Here 8 scandium-doped crystals appear with their substitution energy and change in volume per atom, each computed with MACE-MPA-0+D3(BJ) using MACE.

| crystal | crystal structure | defect | substitution energy (eV) | change in volume (%) |
|---|---|---|---|---|
| SnS2 | R-3m | Sc-doped, cell of 36 atoms | −2.607 | −0.713 |
| WMo3S8 | Pmm2 | Sc-doped, cell of 24 atoms | −0.207 | 1.644 |
| Mo4Se5S3 | P3m1 | Sc-doped, cell of 36 atoms | −0.681 | 1.884 |
| Cu2ZnSnS4 | I-4 | Sc-doped, cell of 32 atoms | −2.884 | −0.230 |
| YPtSb | half-Heusler | Sc-doped, cell of 24 atoms | 0.190 | −1.229 |
| MoS2 | P6_3/mmc | Sc-doped, cell of 24 atoms | −0.238 | 1.173 |
| Ti4Pt4SiGe3 | Amm2 | Sc-doped, cell of 24 atoms | −0.630 | 1.050 |
| AlBP2 | P3m1 | Sc-doped, cell of 36 atoms | −0.131 | −0.250 |

Sorting by the change in volume per atom leaves the substitution energy without any clear pattern.